Below, the change in volume per atom and distance to the site's neighbours are listed for 19 point defects in crystals that contain copper. These values were obtained from calculations with PBEsol in the unnamed plane-wave code.

```
crystal	crystal structure	defect	change in volume (%)	mean distance to neighbours (Å)
YCuO2	R-3m	Co-doped, cell of 28 atoms	0.030	1.77
GaCuW2O8	P2	12.5% N	0.749	1.90
NiCuO4	Imma	Sn-doped, cell of 24 atoms	5.044	2.08
ZnCu2GeSe4	I-42m	P-doped, cell of 32 atoms	-1.031	2.26
Cu6Hg3As4S12	R3	P-doped, cell of 25 atoms	0.175	2.30
Ga2CuAsSe2	I-4m2	Ge-doped, cell of 54 atoms	-0.098	2.38
Cu2SiS3	Cmc2_1	Ag-doped, cell of 36 atoms	1.577	2.45
GaCuHg2S4	I-4	10% Ag	-0.702	2.50
Al4CuW	Cmme	Ni-doped, cell of 36 atoms	0.431	2.54
Cu2ZnSnSe4	I-4	Mg-doped, cell of 40 atoms	-0.741	2.56
Cu2ZnSnS4	Pmn2_1	Cl-doped, cell of 32 atoms	1.408	2.56
Al2CuAsSe2	I-4m2	Sb-doped, cell of 30 atoms	1.719	2.56
CuInS2	I-42d	Na-doped, cell of 40 atoms	0.286	2.63
GaCuSe2	I-42d	6.25% Tl	1.028	2.66
Cu3Sn	P6_3/mmc	Ni-doped, cell of 24 atoms	-0.631	2.67
AlCuPt2	P4/mmm	12.5% Si	-0.206	2.67
CuSn	NiAs type	12.5% In	-0.545	2.70
SrCuO2	Cmcm	K-doped, cell of 32 atoms	0.522	2.71
AlCu	C2/m	20% Sn	6.480	2.80
```

The largest change in volume per atom in the table is found for AlCu with 20% Sn (6.480 %), and the smallest for P-doped ZnCu2GeSe4 (-1.031 %). Within this table, the change in volume per atom gives no clear indication of the distance to the site's neighbours.